Below are 10 crystals of four elements. For each, the table gives minimum direct gap and effective hole mass as calculated with LDA in FLEUR. The crystal structures come from an earlier relaxation with PBEsol.

```
crystal     structure  minimum direct gap (eV)  hole mass (mₑ)
ScAl2GaN4       P-42m                      3.4            2.68
Sr2ZrSnO6        P4/m                      3.8            1.11
La2ZrZnO6         R-3                      3.7            0.95
ScAlInN3         P3m1                      2.1            0.71
MgZn2CdO4        Amm2                      0.7            0.48
NaLaMg4As4       P2/m                      0.9            0.27
NaLaMg4Sb4       P2/m                      0.5            0.25
AlGa3AsP3         R3m                      1.2            0.20
CsPbBrCl2      P4/mmm                      1.5            0.16
AlInAsP           R3m                      0.6            0.14
```

Minimum direct gap and effective hole mass tend to rise together. Where the minimum direct gap is larger, the effective hole mass is mostly larger. An example that breaks the trend is CsPbBrCl2, whose minimum direct gap of 1.5 eV is larger than the 0.7 eV of MgZn2CdO4, but whose effective hole mass of 0.16 mₑ is smaller than the 0.48 mₑ of MgZn2CdO4. For minimum direct gap, the top value is 3.8 eV, for Sr2ZrSnO6. The bottom value is 0.5 eV, for NaLaMg4Sb4.